# Films with (110) faces: ionisation energy, electron affinity and minimum direct gap

For 7 films with (110) faces, ionisation energy, electron affinity and minimum direct gap were calculated with rev-vdW-DF2 using VASP 6.6.1. The results are given below. Relaxation of the structures had been done separately with PBE.

| crystal | crystal structure | film | ionisation energy (eV) | electron affinity (eV) | minimum direct gap (eV) |
|---|---|---|---|---|---|
| YPbPS(110) | P4/mmm | 5.8 Å | 3.4 | 3.08 | 0.56 |
| LuN(110) | rock salt | 10.1 Å | 3.4 | 2.77 | 0.59 |
| Sc2AlN3(110) | I4/mmm | 8.8 Å | 3.9 | 3.14 | 0.75 |
| SnS(110) | Pnma | 3.8 Å | 5.4 | 4.40 | 1.12 |
| ScAlN2(110) | P4/mmm | 6.5 Å | 3.9 | 2.73 | 1.15 |
| LiInTe2(110) | I-42d | 11.5 Å | 5.8 | 4.19 | 1.56 |
| GeSn(110) | zinc blende | 4.4 Å, H-capped | 5.1 | 3.75 | 1.59 |

The electron affinity ranges from 2.73 eV for ScAlN2(110) to 4.40 eV for SnS(110). The data show a tendency for ionisation energy to increase with electron affinity: entries with a larger electron affinity mostly have a higher ionisation energy. The tendency does not hold for YPbPS(110) compared with ScAlN2(110). With electron affinity values of 3.08 eV and 2.73 eV, their ionisation energies are 3.4 eV and 3.9 eV, so the ionisation energy of YPbPS(110) is lower. Mean electron affinity: 2.88 eV for the 3 crystals that contain nitrogen, 3.86 eV for the remaining ones.